The data set covers 11 films with (110) faces that contain oxygen. For each crystal it gives mean nearest-neighbour distance and surface energy, calculated with rigid-ion Morse using LAMMPS 22 Jul 2025.

| crystal | crystal structure | film | mean nearest-neighbour distance (Å) | surface energy (J/m²) |
|---|---|---|---|---|
| SrO(110) | rock salt | 5.4 Å | 2.53 | 1.10 |
| MnO(110) | rock salt | 6.3 Å | 2.14 | 1.72 |
| Sr2SnO4(110) | Cmce | 5.2 Å | 2.13 | 1.34 |
| MgZnO2(110) | P4/mmm | 10.6 Å | 2.09 | 1.05 |
| MgO(110) | rock salt | 9.0 Å | 2.06 | 2.02 |
| ZrO2(110) | I4_1/amd | 4.2 Å | 2.02 | 2.71 |
| Mg4ZnO5(110) | I4/m | 4.7 Å | 2.02 | 1.68 |
| ZrTiO4(110) | C2/m | 10.9 Å | 1.93 | 1.52 |
| GeO2(110) | rutile | 15.6 Å | 1.85 | 1.92 |
| Sc2Si2O7(110) | C2/m | 15.1 Å | 1.69 | 1.17 |
| SiO2(110) | rutile | 6.0 Å | 1.67 | 1.64 |

The surface energy ranges from 1.05 J/m² for MgZnO2(110) to 2.71 J/m² for ZrO2(110). The surface energy does not follow the mean nearest-neighbour distance in any clear way here. MgZnO2(110) and MgO(110) have nearly the same mean nearest-neighbour distance, 2.09 Å and 2.06 Å. Their surface energies differ clearly, at 1.05 J/m² and 2.02 J/m².